Here we compare 10 crystals of space group Imm2 in terms of their band gaps. The values were computed with LDA, using SIESTA. The geometries used here come from an earlier relaxation with PBEsol. The mean atomic mass is not a result of the calculations. It follows directly from the chemical formula.

```
crystal      band gap (eV)  mean atomic mass (u)
Ti5NiSi3Ge3            0.0                    50
Fe2CoNi                0.0                    57
ZrHfTiN3               0.0                    60
CaZrMn2Co2             0.0                    60
Si2Ge2SnC              0.0                    55
Cd3Te2Se               0.5                   112
Al3Ga2P5               1.5                    38
SrZrAl2O6              3.4                    33
MgZrAl2O6              3.5                    27
CaZrAl2O6              3.6                    28
```

The band gap and the mean atomic mass broadly run against each other: where the band gap is larger, the mean atomic mass is usually lower. Compare Cd3Te2Se with Ti5NiSi3Ge3. Although Cd3Te2Se has the larger band gap (0.5 eV versus 0.0 eV), its mean atomic mass of 112 u is higher than that of Ti5NiSi3Ge3, which is 50 u. Along MgZrAl2O6 3.5 eV, CaZrAl2O6 3.6 eV, SrZrAl2O6 3.4 eV, in which one element descends its group of the periodic table, the band gap moves up and down rather than in one direction.